This table gathers calculated values of the minimum direct gap and ionisation energy for 10 films with (100) faces. All of them come from PBE calculations run in CP2K.

| crystal | crystal structure | film | minimum direct gap (eV) | ionisation energy (eV) |
|---|---|---|---|---|
| Si5Ge(100) | Imm2 | 7.8 Å, H-capped | 1.3 | 4.58 |
| In2SeS(100) | Pmn2_1 | 6.1 Å | 0.7 | 5.29 |
| SrTiO3(100) | I4/mcm | 5.6 Å | 3.1 | 5.51 |
| Ag3BrCl2(100) | Immm | 4.0 Å | 2.6 | 6.02 |
| ZrO2(100) | P4_2/nmc | 7.2 Å | 3.6 | 6.13 |
| ScTaO4(100) | Cmmm | 10.1 Å | 0.4 | 6.30 |
| TaNbO5(100) | Pmn2_1 | 7.7 Å | 3.0 | 6.51 |
| ZrHfO4(100) | Cmmm | 10.2 Å | 2.6 | 7.06 |
| BaSrF4(100) | Pmn2_1 | 6.0 Å | 5.9 | 7.20 |
| GeSnO4(100) | Cmmm | 9.8 Å | 0.4 | 7.90 |

Among all entries, GeSnO4(100) shows the highest ionisation energy and Si5Ge(100) the lowest ionisation energy, with values of 7.90 eV and 4.58 eV respectively. The values for ionisation energy and minimum direct gap appear unrelated in this table.